**Computed surface energy, work function and density of states near the Fermi level for films with (001) faces**

The following table gives the surface energy, work function and density of states near the Fermi level for 14 films with (001) faces. Every entry is the result of a PBEsol calculation performed with Quantum ESPRESSO 7.5.

```
crystal	crystal structure	film	surface energy (J/m²)	work function (eV)	DOS within 0.2 eV of the Fermi level (states/eV per atom)
IrO2(001)	I4_1/amd	12.1 Å	1.5	5.02	0.74
TaNi2(001)	I4/mmm	11.7 Å	2.8	5.17	0.61
RuO2(001)	rutile	9.3 Å	2.0	4.40	0.43
Al2Co(001)	I4/mmm	4.1 Å	1.7	3.88	1.30
NiPdSi2(001)	P2_1	9.3 Å	0.9	4.67	0.44
TiSi2(001)	Fddd	6.4 Å	2.2	3.85	0.87
ReMo2(001)	Fmmm	13.2 Å	3.3	4.84	1.08
Zr2Ag(001)	I4/mmm	17.9 Å	2.4	3.84	1.05
Y(001)	fcc	9.9 Å	1.0	2.75	2.07
Pd(001)	fcc	11.7 Å	1.9	5.27	2.10
Ti2NbCN2(001)	Immm	13.7 Å	2.7	3.28	0.44
NiSi(001)	P2_13	6.7 Å	1.1	4.68	0.37
HfGa2(001)	I4_1/amd	6.3 Å	1.5	4.12	0.41
S(001)	Pm-3m	5.1 Å	0.3	5.52	0.68
```

I have looked for a pattern linking density of states near the Fermi level and surface energy in these data and found none that is clear. The highest surface energy in the table belongs to ReMo2(001) and the lowest to S(001).